# Calculated densities of states near the Fermi level for crystals that contain boron

We calculated the densities of states near the Fermi level of 10 crystals that contain boron with rSCAN, using VASP. The table collects the results. Mean atomic mass comes straight from the formula, not from the calculations.

| crystal | mean atomic mass (u) | DOS within 0.2 eV of the Fermi level (states/eV per atom) |
|---|---|---|
| AlBPN (Pmm2) | 21 | 0.160 |
| Mg2B3 (C2/m) | 16 | 0.397 |
| AlBSbAs (R3m) | 59 | 0.140 |
| LaNi2B2C (I4/mmm) | 48 | 0.353 |
| ReB3 (R-3m) | 55 | 0.320 |
| GdNi2B2C (I4/mmm) | 51 | 0.415 |
| TiTa3B4 (Pm-3m) | 79 | 0.210 |
| ZrB2 (P6/mmm) | 38 | 0.100 |
| Sc3PbB (Pm-3m) | 71 | 0.222 |
| B2AsN (R3m) | 28 | 0.037 |

The density of states near the Fermi level ranges from 0.037 states/eV per atom for B2AsN up to 0.415 states/eV per atom for GdNi2B2C. No clear link between the density of states near the Fermi level and the mean atomic mass shows up in these rows.